Elastic constant C33 and shear modulus of crystals that contain niobium

For 14 crystals that contain niobium, the elastic constant C33 and shear modulus were calculated with PBEsol, using VASP 6.6.1, and are listed in the table.

| crystal | C33 (GPa) | shear modulus (GPa) |
|---|---|---|
| HfNb2CN2 (I4/mmm) | 712.2 | 167.3 |
| HfNbCN (P3m1) | 599.5 | 167.7 |
| NbP2 (I4/mmm) | 468.7 | 118.7 |
| Nb4Ru2CN (P-3m1) | 466.3 | 90.5 |
| HfNb3B8 (P6/mmm) | 460.6 | 228.2 |
| NbMoSi4 (P4/mmm) | 459.1 | 160.6 |
| NbVMo2 (P4/mmm) | 400.9 | 84.4 |
| CsNaNb2O6 (P4/mmm) | 386.3 | 108.5 |
| NbPdSi (P-62m) | 295.2 | 104.6 |
| TaNb (P4/nmm) | 282.5 | 52.6 |
| TaNb6 (I4/mmm) | 269.3 | 33.7 |
| TaNbGe (P3m1) | 262.9 | 38.2 |
| Rb2KTaNb2O9 (P3m1) | 241.8 | 37.2 |
| YNb (WC type) | 174.9 | 21.3 |

Crystals with a higher elastic constant C33 tend to have a higher shear modulus as well. For HfNb2CN2 and HfNb3B8, the relation is reversed. The elastic constant C33 of HfNb2CN2 is higher (712.2 GPa against 460.6 GPa), but its shear modulus is lower (167.3 GPa against 228.2 GPa). The mean elastic constant C33 is 592.7 GPa among the 3 crystals that contain carbon and 336.6 GPa among those that do not. The elastic constant C33 is highest for HfNb2CN2 and lowest for YNb, with values of 712.2 GPa and 174.9 GPa.